Calculations with PBEsol in the unnamed plane-wave code gave the change in volume per atom and maximum gap near the Fermi level listed here. The table holds 15 point defects in crystals that contain sulfur.

| crystal | crystal structure | defect | change in volume (%) | max. gap near the Fermi level (eV) |
|---|---|---|---|---|
| CdS | zinc blende | Lu-doped, cell of 32 atoms | 1.711 | 1.1 |
| CuCSN | R3m | 25% Cd | 13.169 | 1.1 |
| ZnCd5S6 | P3m1 | P-doped, cell of 36 atoms | 0.033 | 0.9 |
| BaYCuS3 | Cmcm | Pb-doped, cell of 36 atoms | 3.244 | 1.0 |
| InAgS2 | Fdd2 | Zn-doped, −1% biaxial strain in the (110) plane, cell of 32 atoms | -0.142 | 0.2 |
| In2S3 | R-3c | 6.25% Y | 0.806 | 0.7 |
| Na2PS3 | C2/m | K-doped, cell of 36 atoms | 2.667 | 2.7 |
| AgGaS2 | I-42d | Se-doped, cell of 32 atoms | 0.906 | 0.9 |
| ScTlS2 | P6_3/mmc | Hg-doped, cell of 32 atoms | -0.622 | 0.6 |
| AgCSN | C2/c | Bi-doped, cell of 32 atoms | 3.712 | 1.5 |
| Cd6Se5S | R3 | 4.17% Ag | -0.470 | 0.5 |
| Sn2S3 | Pnma | 6.25% Bi | 0.476 | 0.4 |
| ZnS | P6_3mc | Hg-doped, cell of 32 atoms | 1.771 | 1.8 |
| CaS | rock salt | 25% Bi | 12.834 | 1.1 |
| AlAgS2 | P3m1 | 25% Se | 4.068 | 1.2 |

As a rule, a larger maximum gap near the Fermi level comes with a larger change in volume per atom. The rule is not strict. Compare K-doped Na2PS3 with CuCSN with 25% Cd. K-doped Na2PS3 has the larger maximum gap near the Fermi level: 2.7 eV against 1.1 eV. Its change in volume per atom is smaller, though: 2.667 % against 13.169 %. The maximum gap near the Fermi level ranges from 0.2 eV for Zn-doped InAgS2 to 2.7 eV for K-doped Na2PS3.